For 7 films that contain nickel, the mean nearest-neighbour distance and surface energy were calculated with PET-OMat-S, using UPET. The results are given in the following table.

```
crystal         crystal structure    film  mean nearest-neighbour distance (Å)  surface energy (J/m²)
NiBi(10-10)             NiAs type   7.1 Å                               2.5997                   0.74
NiP(010)                     Pbca  10.3 Å                               2.2268                   0.79
NiRuGe2(100)                 P2_1  14.3 Å                               2.4388                   1.33
NiGe(010)                    Pnma   8.6 Å                               2.3403                   1.37
HfNi4As2(001)            P4_2/mnm   9.4 Å                               2.3968                   1.52
Fe2CoNi(110)               P4/mmm   4.1 Å                               2.3754                   1.97
NiCuRu2(11-20)               R-3m   6.5 Å                               2.4974                   2.30
```

In this table the mean nearest-neighbour distance and the surface energy show no clear relation. Among these crystals the surface energy is highest for NiCuRu2(11-20) (2.30 J/m²) and lowest for NiBi(10-10) (0.74 J/m²).